This table gathers calculated values of density, minimum direct gap and volume per atom for 10 crystals that contain oxygen. The calculations used r2SCAN and were run in VASP 6.6.1. The mean atomic mass comes from the formula alone and needs no calculation.

| crystal | density (g/cm³) | mean atomic mass (u) | minimum direct gap (eV) | volume per atom (Å³) |
|---|---|---|---|---|
| BaSrHf2O6 (I-42m) | 8.02 | 68 | 4.460 | 14.034 |
| Y2SeO2 (P-3m1) | 5.54 | 58 | 2.908 | 17.311 |
| Hf3SiO8 (P-43m) | 9.30 | 58 | 4.871 | 10.289 |
| BaSrZr2O6 (Imm2) | 5.79 | 50 | 4.088 | 14.428 |
| MgSnO2 (R3m) | 4.72 | 44 | 0.574 | 15.377 |
| Y12SiO20 (I23) | 5.69 | 43 | 3.469 | 12.516 |
| CaV2O6 (Fm-3m) | 3.89 | 26 | 0.187 | 11.296 |
| Mg3Sc2Al3InO12 (Cm) | 3.99 | 26 | 4.447 | 10.901 |
| Li2CO3 (P6_3/mmc) | 2.18 | 12 | 4.864 | 9.374 |
| LiHO (R3m) | 1.75 | 8 | 5.555 | 7.589 |

Among these crystals, LiHO has the largest minimum direct gap (5.555 eV) and CaV2O6 the smallest (0.187 eV). As a general tendency, the volume per atom is smaller in crystals whose minimum direct gap is larger. Compare BaSrZr2O6 and CaV2O6: the minimum direct gap is larger for BaSrZr2O6 (4.088 eV against 0.187 eV), while the volume per atom of BaSrZr2O6 is larger (14.428 Å³ against 11.296 Å³).